For 7 crystals of space group R-3m we collect here the band gaps, obtained from calculations with B3PW91 in VASP. These calculations start from structures previously relaxed with r2SCAN. The mean atomic mass is not a result of the calculations. It follows directly from the chemical formula.

<table>
<tr><th>crystal</th><th>mean atomic mass (u)</th><th>band gap (eV)</th></tr>
<tr><td>HfGe5N8</td><td>47</td><td>2.598</td></tr>
<tr><td>BaTiF6</td><td>37</td><td>6.850</td></tr>
<tr><td>Cs4SeS</td><td>107</td><td>3.214</td></tr>
<tr><td>BAs</td><td>43</td><td>1.356</td></tr>
<tr><td>SiGe5N8</td><td>36</td><td>3.848</td></tr>
<tr><td>BP</td><td>21</td><td>1.931</td></tr>
<tr><td>Cs4TeS</td><td>115</td><td>3.064</td></tr>
</table>

No clear connection between the band gap and the mean atomic mass emerges from these data. In this set, no crystal exceeds BaTiF6 in band gap (6.850 eV), and none falls below BAs (1.356 eV).